For 15 crystals of space group C2/c we calculated the effective electron mass, formation energy, effective hole mass and band gap with PBEsol in VASP, and the table collects the results.

```
crystal    electron mass (mₑ)  formation energy (eV/atom)  hole mass (mₑ)  band gap (eV)
AlCuSi2O6                0.66                     −2.5051           4.410           2.62
Ta2O5                    1.80                     −2.9110           3.870           3.09
MgTeH2O5                 0.51                     −1.4154           2.700           2.43
LuYSi2O7                 0.48                     −3.3206           2.586           4.70
ScGaO3                   0.45                     −2.6281           2.440           2.76
CaSn2O5                  0.29                     −2.0297           2.151           1.61
CaMgSi2O6                0.43                     −3.0401           2.073           5.04
SrC2N2O2                 0.64                     −1.1730           1.964           5.14
Li2CS3                   0.85                     −0.5073           1.887           1.45
NaTiAgO3                 0.52                     −1.9346           1.815           0.94
Na3BS3                   1.44                     −0.9543           1.814           2.47
AlAuO3                   1.00                     −1.4250           1.744           1.28
Na3BSe3                  1.34                     −0.7668           1.408           1.97
KAgSiO3                  0.43                     −1.8452           1.174           1.58
Au2GeO2                  0.74                     −0.4301           0.338           0.79
```

The formation energy spans from −3.3206 eV/atom for LuYSi2O7 up to −0.4301 eV/atom for Au2GeO2. As a rough pattern, crystals with a higher formation energy tend to have a smaller effective hole mass, though not every pair follows it. One pair that breaks the pattern is Li2CS3 and KAgSiO3. The formation energy of Li2CS3 is −0.5073 eV/atom and that of KAgSiO3 is −1.8452 eV/atom, yet the effective hole mass of Li2CS3, 1.887 mₑ, is larger than the 1.174 mₑ of KAgSiO3. A quick split helps here: the 12 crystals that contain oxygen come to −2.0548 eV/atom in mean formation energy, the others to −0.7428 eV/atom.